Density and effective hole mass computed for a set of crystals of three elements

The table lists 12 crystals of three elements with their density and effective hole mass. We calculated these values with r2SCAN, using GPAW.

```
crystal   structure  density (g/cm³)  hole mass (mₑ)
ZnCd2Se3      I-4m2            5.481           0.246
ZnHgS2         P3m1            6.059           0.310
AlBP2         P-4m2            2.603           0.318
TiSiC2       Pmc2_1            3.613           0.538
La2Ti2O7      Fd-3m            5.666           0.676
BaTiTe3        P3m1            5.541           0.801
CdPbS2        P-4m2            5.289           0.811
NaTlS2         R-3m            5.449           0.820
BaMoS4       I4_1/a            3.479           1.276
SiGe3O8        C2/m            5.777           1.305
SnSiO4         P321            2.987           1.533
MnGeO3          R3c            5.868           2.731
```

In this set, the effective hole mass does not follow the density in any clear way. SiGe3O8 and MnGeO3 have nearly the same density, at 5.777 g/cm³ and 5.868 g/cm³. Their effective hole masses differ clearly, at 1.305 mₑ and 2.731 mₑ.